Calculations with TPSS in VASP 6.6.1 provided the density of states near the Fermi level, Fermi velocity and lattice parameter a of the 8 crystals with the half-Heusler structure in the table.

| crystal | DOS within 0.2 eV of the Fermi level (states/eV per atom) | mean Fermi velocity (×10⁵ m/s) | a (Å) |
|---|---|---|---|
| ZrRuSb | 1.4 | 2.76 | 6.311 |
| InIrP | 0.5 | 5.64 | 6.092 |
| InIrAs | 0.5 | 6.07 | 6.211 |
| InIrBi | 0.5 | 6.88 | 6.545 |
| MgZnSn | 0.2 | 9.06 | 6.392 |
| MgAgSn | 0.4 | 10.02 | 6.500 |
| MgAuSn | 0.3 | 10.10 | 6.476 |
| MgCuSn | 0.3 | 10.14 | 6.193 |

The density of states near the Fermi level tends to decrease as the Fermi velocity increases: crystals whose Fermi velocity is higher mostly have a lower density of states near the Fermi level. One deviation concerns MgAuSn and MgZnSn: with 10.10 ×10⁵ m/s against 9.06 ×10⁵ m/s, MgAuSn has the higher Fermi velocity, yet its density of states near the Fermi level, 0.3 states/eV per atom, is higher than the 0.2 states/eV per atom of MgZnSn. For the 4 crystals that contain tin, the mean Fermi velocity is 9.83 ×10⁵ m/s. For the remaining crystals it is 5.34 ×10⁵ m/s. With 10.14 ×10⁵ m/s, the Fermi velocity of MgCuSn is the highest in the set. With 2.76 ×10⁵ m/s, that of ZrRuSb is the lowest.